# Crystals of space group I-42m that contain oxygen: calculated shear modulus and longitudinal speed of sound

The table below lists the shear modulus and longitudinal speed of sound of 12 crystals of space group I-42m that contain oxygen, all calculated with PET-OMat-S in UPET 0.3.1.

```
crystal    shear modulus (GPa)  longitudinal speed of sound (km/s)
Be3CoO4                  97.35                                 8.9
Mg3BeO4                  70.75                                 8.9
Li2FeSiO4                60.74                                 6.3
Li3PO4                   43.08                                 7.3
CaBe3O4                  41.22                                 8.0
Li3VO4                   38.71                                 6.7
Li3NbO4                  33.72                                 5.8
BeCd3O4                  32.00                                 5.0
AlCd2AgO4                23.00                                 4.7
VAu4O4                   21.58                                 3.4
BeHg3O4                  17.80                                 3.6
Na3BiO4                  15.91                                 3.9
```

The longitudinal speed of sound and the shear modulus tend to rise together: where the longitudinal speed of sound is higher, the shear modulus is usually higher too. One exception is CaBe3O4 compared with Li2FeSiO4. Its longitudinal speed of sound of 8.0 km/s exceeds the 6.3 km/s of Li2FeSiO4, while its shear modulus of 41.22 GPa is lower than the 60.74 GPa of Li2FeSiO4.